The maximum atomic spin moments in this table were calculated for 9 crystals that contain oxygen with LDA+U. The calculations were run in GPAW 26.7.0. Structural relaxation had been done earlier, with rev-vdW-DF2. Unlike the other columns, the mean atomic mass comes from the formula alone and not from the calculations.

| crystal | structure | max. spin moment of an atom (μB) | mean atomic mass (u) |
|---|---|---|---|
| MnH2O2 | C2/m | 4.501 | 17.8 |
| FeH2O2 | P-3m1 | 3.610 | 18.0 |
| MnGeO3 | R-3 | 3.019 | 35.1 |
| Cr4S3Cl4O | Pmm2 | 3.027 | 38.5 |
| TiMnPbO4 | I4mm | 3.513 | 53.4 |
| Ni2SBr2O | Pmm2 | 1.345 | 54.2 |
| AlCoBi2O6 | Pmm2 | 2.974 | 60.0 |
| Cr4Te3Cl4O | Pmm2 | 3.532 | 62.4 |
| CuGe2Pb3O6 | P4mm | 0.137 | 77.2 |

As a rule, though with some exceptions, the crystals with the higher mean atomic masses have the smaller maximum atomic spin moments. For Cr4Te3Cl4O (mean atomic mass 62.4 u, maximum atomic spin moment 3.532 μB) and MnGeO3 (mean atomic mass 35.1 u, maximum atomic spin moment 3.019 μB), the tendency fails: the higher mean atomic mass belongs to Cr4Te3Cl4O, yet its maximum atomic spin moment is larger. The calculations say nothing about whether all of these crystals can be made. A number of them are known only in theory.